## Calculated band gaps for a set of crystals that contain beryllium

This table gives calculated values of the band gaps for 8 crystals that contain beryllium. The calculations used SCAN and were carried out in GPAW. The crystal structures used in these calculations had previously been relaxed with PBE. Unlike the other quantities, the mean atomic mass is determined by the formula alone and was not calculated.

```
crystal,structure,mean atomic mass (u),band gap (eV)
BeCdSeS,P3m1,58,1.408
La2Be3As2P2,Amm2,57,0.000
La2Be3P4,P-6m2,48,0.000
Be3CdSe2S2,P3m1,45,2.659
BeS,wurtzite,21,4.117
BeCd3Se2S2,P3m1,71,1.384
La2Be3As4,P-6m2,67,0.000
BeO,wurtzite,13,8.255
```

A larger band gap is, for the most part, accompanied by a lower mean atomic mass. BeCdSeS and La2Be3P4 do not follow the tendency. The band gap is 1.408 eV for BeCdSeS and 0.000 eV for La2Be3P4, so larger for BeCdSeS, while the mean atomic mass of BeCdSeS (58 u) is higher than that of La2Be3P4 (48 u). The 3 crystals that contain lanthanum have a mean band gap of 0.000 eV, while the remaining crystals have a mean of 3.565 eV.